This entry records formation energy and mean nearest-neighbour distance for 14 crystals of space group P3m1. None of the values are measured: each comes from an LDA calculation in SIESTA.

```
crystal      formation energy (eV/atom)  mean nearest-neighbour distance (Å)
Ca2AsI                            −1.61                               2.9115
Al5InN6                           −1.59                               1.8944
ZnCuO2                            −1.24                               1.9188
Mg2Cd2TeSe3                       −0.80                               2.6092
Mo3Se2S4                          −0.77                               2.4337
Cu2SeS                            −0.13                               2.2534
AuSn2SbTe5                        −0.12                               2.9858
Al2Co5Cu                          −0.08                               2.4053
TaBiI                             −0.08                               2.8627
SiGe7                              0.01                               2.4231
B3SbAs2                            0.14                               2.0903
VGe2Sb                             0.33                               2.5575
CuAgRu                             0.36                               2.5959
Ge3Sn2Pb4C3                        0.88                               2.4927
```

The highest formation energy in the table belongs to Ge3Sn2Pb4C3 (0.88 eV/atom), and the lowest to Ca2AsI (−1.61 eV/atom). Sorting by formation energy does not bring the mean nearest-neighbour distance into any recognisable order here.